Crystals that contain bromine, calculated elastic constant C44, mean nearest-neighbour distance and bulk modulus

The elastic constant C44, mean nearest-neighbour distance and bulk modulus below were calculated for 8 crystals that contain bromine with PET-OMAD-S, using UPET.

| crystal | structure | C44 (GPa) | mean nearest-neighbour distance (Å) | bulk modulus (GPa) |
|---|---|---|---|---|
| CuBr | zinc blende | 16.11 | 2.4193 | 54.31 |
| RbBr | CsCl type | 7.19 | 3.5277 | 16.79 |
| CsCaIBr2 | P4/mmm | 5.29 | 3.0991 | 19.82 |
| Y3Si2Br | P-3m1 | 36.96 | 2.8490 | 43.81 |
| CsGeBr3 | R3m | 10.88 | 2.8497 | 13.52 |
| Tl3I2Br | P4/mmm | 7.06 | 3.4965 | 22.20 |
| CsSnBrCl2 | P4/mmm | 4.21 | 3.0054 | 24.16 |
| LiBr | rock salt | 19.74 | 2.7054 | 29.82 |

The highest elastic constant C44 belongs to Y3Si2Br (36.96 GPa), the lowest to CsSnBrCl2 (4.21 GPa). The mean nearest-neighbour distance is mostly smaller where the elastic constant C44 is higher. Compare RbBr with CsSnBrCl2. With 7.19 GPa, RbBr has the higher elastic constant C44 (against 4.21 GPa), yet its mean nearest-neighbour distance of 3.5277 Å is larger than the 3.0054 Å of CsSnBrCl2. Y3Si2Br likewise runs against the trend. Its elastic constant C44 of 36.96 GPa is higher than the 16.11 GPa of CuBr, while its mean nearest-neighbour distance of 2.8490 Å is larger than the 2.4193 Å of CuBr. For the 3 crystals that contain caesium, the mean elastic constant C44 comes to 6.79 GPa. The remaining crystals give 17.41 GPa.